Calculated band gap and effective electron mass of crystals that contain aluminium

We calculated the band gap and effective electron mass of 14 crystals that contain aluminium with PBE, using GPAW 26.7.0, and collected the results in the table below. The structures come from an earlier relaxation with PBEsol. The mean atomic mass is set by the formula alone, not by the calculations.

| crystal | band gap (eV) | electron mass (mₑ) | mean atomic mass (u) |
|---|---|---|---|
| ScAlO3 (R32) | 4.470 | 1.871 | 23.99 |
| TiNbAlO6 (P4_2nm) | 1.959 | 1.311 | 29.31 |
| ScAlP2 (P-4m2) | 1.004 | 0.536 | 33.47 |
| AlGaIn2SeS3 (Pm) | 1.220 | 0.382 | 62.69 |
| LuAlO3 (P-3m1) | 3.183 | 0.371 | 49.99 |
| MgAl4CdO8 (F-43m) | 3.647 | 0.346 | 26.62 |
| AlB2Sb2As (P3m1) | 0.696 | 0.321 | 61.17 |
| Zn2Al3GaO8 (R-3m) | 3.630 | 0.321 | 29.24 |
| ScAlIn2O6 (R3) | 2.769 | 0.313 | 39.76 |
| AlGaIn2S6 (P1) | 1.469 | 0.255 | 51.87 |
| Al3Ga2InAs3P3 (P1) | 1.161 | 0.117 | 54.41 |
| Al2In3SbP4 (Cm) | 0.840 | 0.099 | 64.41 |
| Al3InSbAs3 (Cm) | 0.676 | 0.093 | 67.79 |
| AlInAs2 (P-4m2) | 0.718 | 0.058 | 72.91 |

Ordering the crystals by rising effective electron mass puts them roughly in order of falling mean atomic mass. The tendency does not hold for AlGaIn2SeS3 and ScAlIn2O6. With 0.382 mₑ, AlGaIn2SeS3 has a larger effective electron mass than ScAlIn2O6 (0.313 mₑ), while its mean atomic mass, 62.69 u, is higher than that of ScAlIn2O6 (39.76 u).

Here is a further case. MgAl4CdO8 has an effective electron mass of 0.346 mₑ and a mean atomic mass of 26.62 u. ScAlP2 has a larger effective electron mass of 0.536 mₑ, yet its mean atomic mass is higher, at 33.47 u. The effective electron mass is largest for ScAlO3 (1.871 mₑ) and smallest for AlInAs2 (0.058 mₑ).